Computed Young's modulus, basal-plane phonon-limited resistivity at 300 K, basal-plane Drude plasma energy and basal-plane product of resistivity and mean free path for crystals that contain iridium

Listed below are the Young's modulus, basal-plane phonon-limited resistivity at 300 K, basal-plane Drude plasma energy and basal-plane product of resistivity and mean free path of 6 crystals that contain iridium, as calculated with r2SCAN in the unnamed code.

\begin{tabular}{lrrrr}
\hline
crystal & Young's modulus (GPa) & basal-plane phonon-limited resistivity at 300 K (μΩ cm) & basal-plane Drude plasma energy (eV) & basal-plane product of resistivity and mean free path (×10⁻¹⁶ Ω m²) \\
\hline
ScIrSi3 (I4mm) & 123 & 36 & 4.166 & 20.16 \\
TiIr3 (I4/mmm) & 466 & 23 & 5.018 & 9.48 \\
Al2CuIr (P4/mmm) & 233 & 11 & 5.123 & 17.46 \\
AlCuIr (P3m1) & 218 & 16 & 5.991 & 9.86 \\
CuIr (WC type) & 246 & 19 & 6.867 & 5.87 \\
IrRu (P4/mmm) & 593 & 7 & 10.157 & 3.89 \\
\hline
\end{tabular}

The highest Young's modulus in the table is found for IrRu (593 GPa), and the lowest Young's modulus for ScIrSi3 (123 GPa). Crystals with a larger basal-plane product of resistivity and mean free path tend to have a lower Young's modulus. Counter to the trend, TiIr3 shows a Young's modulus of 466 GPa, which is higher than the 246 GPa found for CuIr, even though TiIr3 has the larger basal-plane product of resistivity and mean free path (9.48 ×10⁻¹⁶ Ω m² against 5.87 ×10⁻¹⁶ Ω m²). A mean Young's modulus of 232 GPa is obtained for the 3 crystals that contain copper, and one of 394 GPa for the rest.